Computed maximum atomic spin moment and change in volume per atom for point defects in crystals that contain lithium

Below are calculated values for 9 point defects in crystals that contain lithium. The table gives the maximum atomic spin moment and change in volume per atom, computed with PBEsol in the unnamed code.

```
crystal	crystal structure	defect	max. spin moment of an atom (μB)	change in volume (%)
LiInTe2	I-42d	Ni-doped, cell of 32 atoms	0.646	-1.985
Li2TaNbO6	R3	Hf-doped, cell of 40 atoms	0.102	1.036
Li6BrClO2	P4/mmm	Mn-doped, cell of 30 atoms	2.924	2.451
LiTaO3	R3c	Nb-doped, cell of 40 atoms	0.734	1.091
Li2O	Pnma	6.25% P	0.364	7.479
Li3BiO4	P2/c	4.17% F	0.202	1.098
LiC2O2	C2/m	P-doped, cell of 50 atoms	0.127	3.416
Li2AlGaO4	C222_1	25% Ti	0.442	2.197
Li2MnN2	P-3m1	12.5% C	2.449	1.019
```

No clear link between the change in volume per atom and the maximum atomic spin moment appears in these results. Hf-doped Li2TaNbO6 and Li2MnN2 with 12.5% C have nearly the same change in volume per atom, 1.036 % and 1.019 %. Their maximum atomic spin moments differ clearly, with 0.102 μB against 2.449 μB.